**The elastic constant C44, formation energy and Debye temperature of crystals that contain sulfur**

The following table summarises calculated elastic constant C44, formation energy and Debye temperature for 9 crystals that contain sulfur, obtained with MACE-MPA-0 in MACE 0.3.16.

```
crystal     structure  C44 (GPa)  formation energy (eV/atom)  elastic Debye temperature (K)
Na3TaS4         P-43m          2                       −1.08                         113.41
Hg7Se5S2          R3m         11                       −0.19                         144.74
Cd2Hg2TeS3       P3m1         12                       −0.32                         163.84
Mg4CdS5           R3m         16                       −1.26                         309.77
LaTlS2           R-3m         18                       −1.54                         201.14
BaS         rock salt         21                       −2.08                         253.61
SiGeS4            I-4         22                       −0.48                         277.74
ZnBeS2          P-4m2         59                       −0.91                         464.47
Cr3FeS8           R-3         80                       −0.46                         541.53
```

On the whole, the elastic constant C44 follows the Debye temperature, with crystals of higher Debye temperature mostly showing a higher elastic constant C44. Comparing Mg4CdS5 with BaS shows a departure from the tendency: Mg4CdS5 has the higher Debye temperature (309.77 K versus 253.61 K) but the lower elastic constant C44 (16 GPa versus 21 GPa). Among all entries, the highest Debye temperature is found for Cr3FeS8 and the lowest Debye temperature for Na3TaS4, with values of 541.53 K and 113.41 K respectively.